The table that follows gathers 12 crystals that contain gallium together with their transverse speed of sound and Young's modulus. The values are not measured but calculated, with MACE-MPA-0+D3(BJ) as implemented in MACE 0.3.16.

```
crystal,transverse speed of sound (km/s),Young's modulus (GPa)
GaAlN2 (Pmn2_1),4.764,270
LaAl2GaO6 (R3),3.902,225
Sc5GaN6 (P-6m2),4.310,198
YAlGaN3 (P2_1),3.691,178
GdGa3O6 (R3),2.989,168
Y2Al3GaN6 (Cm),3.509,147
YAlGa2N4 (Cmm2),3.162,139
ScGaCu2O4 (P-3m1),2.831,114
ScAlGaInO6 (Cm),2.807,106
Al3Ga2InAs2P4 (P1),3.221,104
Mg2Zn4GaIn3O12 (Pm),2.576,100
GaInAsN (Cm),1.827,52
```

Of the crystals in the table, GaAlN2 has the highest transverse speed of sound, 4.764 km/s, and GaInAsN the lowest, 1.827 km/s. By and large, transverse speed of sound and Young's modulus move in the same direction in this table. Consider Al3Ga2InAs2P4 and GdGa3O6. The transverse speed of sound is 3.221 km/s for Al3Ga2InAs2P4 and 2.989 km/s for GdGa3O6, so Al3Ga2InAs2P4 has the higher transverse speed of sound. Its Young's modulus, however, is lower: 104 GPa, as against 168 GPa. The 4 crystals that contain indium have a mean transverse speed of sound of 2.608 km/s, the others one of 3.645 km/s.

Calculations of this kind do not show whether all of these crystals can be made, and some of them exist only on paper.